### Maximum atomic spin moment and maximum gap near the Fermi level of point defects in crystals that contain tin

This table contains 8 point defects in crystals that contain tin together with their maximum atomic spin moment and maximum gap near the Fermi level, each calculated with PW91 as implemented in SIESTA. Atomic positions and cell parameters were taken from earlier relaxations with PBE.

```
crystal     crystal structure                                     defect  max. spin moment of an atom (μB)  max. gap near the Fermi level (eV)
SnS2                    Fd-3m                 Al-doped, cell of 24 atoms                              0.10                                 1.0
Si3GeSn2N8                 C2                 Al-doped, cell of 28 atoms                              0.22                                 1.5
CdMoSnO6                 P312           H interstitial, cell of 28 atoms                              0.29                                 1.7
HfZn2SnO6                  R3                                     25% Ag                              0.34                                 1.7
SiSnC2                   P3m1                                   11.1% Bi                              0.35                                 0.7
CsTlSnF6                 P3m1  F vacancy (1-fold site), cell of 26 atoms                              0.47                                 2.3
ZnSnO3                    R-3                                     25% Cu                              0.60                                 0.4
SnSiO4                 C222_1               Si vacancy, cell of 23 atoms                              1.05                                 1.1
```

The maximum gap near the Fermi level ranges from 0.4 eV for ZnSnO3 with 25% Cu to 2.3 eV for the F vacancy in CsTlSnF6. In this set of crystals, the maximum gap near the Fermi level does not follow the maximum atomic spin moment in any clear way.